# Films with (010) faces: work function and density of states near the Fermi level

The table lists the work function and density of states near the Fermi level of 13 films with (010) faces. All values were calculated with optB88-vdW in CP2K 2026.2. All calculations start from structures that PBE had already relaxed.

```json
[
  {"crystal": "ZrTiSi2(010)", "crystal structure": "Pmc2_1", "film": "15.5 Å", "work function (eV)": 4.04, "DOS within 0.2 eV of the Fermi level (states/eV per atom)": 0.6},
  {"crystal": "TiGe2(010)", "crystal structure": "Fddd", "film": "10.8 Å", "work function (eV)": 4.68, "DOS within 0.2 eV of the Fermi level (states/eV per atom)": 0.5},
  {"crystal": "Ti5Nb(010)", "crystal structure": "Cm", "film": "5.7 Å", "work function (eV)": 3.59, "DOS within 0.2 eV of the Fermi level (states/eV per atom)": 1.7},
  {"crystal": "CaLaCu4Ge4(010)", "crystal structure": "C2/m", "film": "8.4 Å", "work function (eV)": 4.05, "DOS within 0.2 eV of the Fermi level (states/eV per atom)": 0.4},
  {"crystal": "TiTaAl4(010)", "crystal structure": "Amm2", "film": "3.9 Å", "work function (eV)": 4.41, "DOS within 0.2 eV of the Fermi level (states/eV per atom)": 0.7},
  {"crystal": "Nb3CN2(010)", "crystal structure": "Immm", "film": "4.4 Å", "work function (eV)": 3.54, "DOS within 0.2 eV of the Fermi level (states/eV per atom)": 0.6},
  {"crystal": "TaNbAl6(010)", "crystal structure": "C2/m", "film": "3.9 Å", "work function (eV)": 4.43, "DOS within 0.2 eV of the Fermi level (states/eV per atom)": 0.9},
  {"crystal": "HfPtSi2(010)", "crystal structure": "Pmc2_1", "film": "13.6 Å", "work function (eV)": 3.68, "DOS within 0.2 eV of the Fermi level (states/eV per atom)": 0.6},
  {"crystal": "HfTiSi2(010)", "crystal structure": "P2_1/m", "film": "7.4 Å", "work function (eV)": 3.93, "DOS within 0.2 eV of the Fermi level (states/eV per atom)": 0.6},
  {"crystal": "NiIrSi2(010)", "crystal structure": "Pmn2_1", "film": "10.5 Å", "work function (eV)": 5.18, "DOS within 0.2 eV of the Fermi level (states/eV per atom)": 0.6},
  {"crystal": "WMoC(010)", "crystal structure": "Pna2_1", "film": "6.1 Å", "work function (eV)": 4.44, "DOS within 0.2 eV of the Fermi level (states/eV per atom)": 0.7},
  {"crystal": "TaNbAsP(010)", "crystal structure": "Imm2", "film": "5.1 Å", "work function (eV)": 4.71, "DOS within 0.2 eV of the Fermi level (states/eV per atom)": 1.0},
  {"crystal": "TiW(010)", "crystal structure": "Cmmm", "film": "9.1 Å", "work function (eV)": 4.80, "DOS within 0.2 eV of the Fermi level (states/eV per atom)": 1.5}
]
```

No clear trend links the density of states near the Fermi level to the work function here. Of all crystals listed, Ti5Nb(010) has the highest density of states near the Fermi level (1.7 states/eV per atom). CaLaCu4Ge4(010) has the lowest density of states near the Fermi level (0.4 states/eV per atom).